We begin with a table of 15 films that contain tellurium. It shows the density of states near the Fermi level and mean nearest-neighbour distance of each crystal, calculated in GPAW with PBE.

| crystal | crystal structure | film | DOS within 0.2 eV of the Fermi level (states/eV per atom) | mean nearest-neighbour distance (Å) |
|---|---|---|---|---|
| CrGeTe2(100) | Pnnm | 13.6 Å | 0.26 | 2.8075 |
| MnCrTe2(110) | P4/mmm | 8.6 Å | 0.51 | 2.8107 |
| IrTe2(10-10) | CdI2 type | 6.8 Å | 0.35 | 2.6092 |
| Zr3Te2S(110) | – | 8 Å, Te at the surface | 0.84 | 2.5963 |
| Nb2TeC(100) | Imm2 | 8.0 Å | 0.60 | 2.3070 |
| InTe(001) | rock salt | 12.6 Å | 0.43 | 3.0763 |
| Ti2SiTe6(010) | C2/m | 5.4 Å | 0.89 | 2.6455 |
| ZrTe(010) | Pnma | 7.6 Å | 0.64 | 2.8199 |
| AgTe2Se(100) | I4/mmm | 8.8 Å | 0.51 | 2.8315 |
| PdTe2(10-10) | CdI2 type | 14.2 Å | 0.38 | 2.6800 |
| PtTe2(10-10) | – | 14 Å, Te at the surface | 0.40 | 2.6820 |
| Ta2NbTe6(010) | Cm | 5.4 Å | 0.69 | 2.6909 |
| TlCu2Te2(101) | I4/mmm | 3.9 Å | 0.29 | 2.6352 |
| Pt2Te3S(10-10) | – | 14 Å, S at the surface | 0.52 | 2.6073 |
| PdTeSe(010) | P2_1/c | 6.4 Å | 0.49 | 2.6028 |

Of the crystals in the table, Ti2SiTe6(010) has the highest density of states near the Fermi level, 0.89 states/eV per atom, and CrGeTe2(100) has the lowest, 0.26 states/eV per atom. Knowing the mean nearest-neighbour distance of a crystal in this table does not allow a reliable guess at its density of states near the Fermi level. The crystals IrTe2(10-10) and Zr3Te2S(110) agree closely in mean nearest-neighbour distance (2.6092 Å against 2.5963 Å) but differ markedly in density of states near the Fermi level (0.35 states/eV per atom against 0.84 states/eV per atom).